Crystals of space group P-6m2 that contain bismuth: density and volume per atom

Below you will find 14 crystals of space group P-6m2 that contain bismuth, together with their density and volume per atom. These numbers were calculated using VASP and PBE. The mean atomic mass is included for comparison. It follows from the formula rather than from the calculations.

| crystal | density (g/cm³) | volume per atom (Å³) | mean atomic mass (u) |
|---|---|---|---|
| Sr3Bi | 3.68 | 53.2 | 118.0 |
| Sc2GaBiO2 | 4.81 | 23.1 | 66.8 |
| Si2Bi2S | 5.04 | 33.3 | 101.2 |
| GaBiSe3 | 5.57 | 30.7 | 103.1 |
| NaHf3NbBi3 | 6.33 | 42.0 | 159.8 |
| Bi2Te3 | 6.98 | 38.1 | 160.2 |
| NdBi2S3 | 7.09 | 25.7 | 109.7 |
| Bi2Te2O3 | 7.33 | 23.3 | 103.0 |
| Be3Bi2 | 7.79 | 19.0 | 89.0 |
| InBiO | 8.44 | 22.3 | 113.3 |
| LiBi2 | 8.83 | 26.6 | 141.6 |
| PdBiN | 10.08 | 18.1 | 109.8 |
| Ta2Bi2O | 12.29 | 21.5 | 159.2 |
| TaBiO | 12.62 | 17.8 | 135.3 |

The highest density in this table is that of TaBiO, 12.62 g/cm³, while the lowest is that of Sr3Bi, 3.68 g/cm³. There is a tendency here: the higher the density, the smaller the volume per atom. It does not hold for every pair. Compared with Sc2GaBiO2, Bi2Te3 has the higher density (6.98 g/cm³ against 4.81 g/cm³), yet its volume per atom of 38.1 Å³ is larger than the 23.1 Å³ of Sc2GaBiO2. Bi2Te3 has more room per atom than Sc2GaBiO2, yet it is the denser of the two. Its atoms are heavier on average, at 160.2 u compared with 66.8 u, and since density is mean atomic mass divided by volume per atom, that is enough to account for it.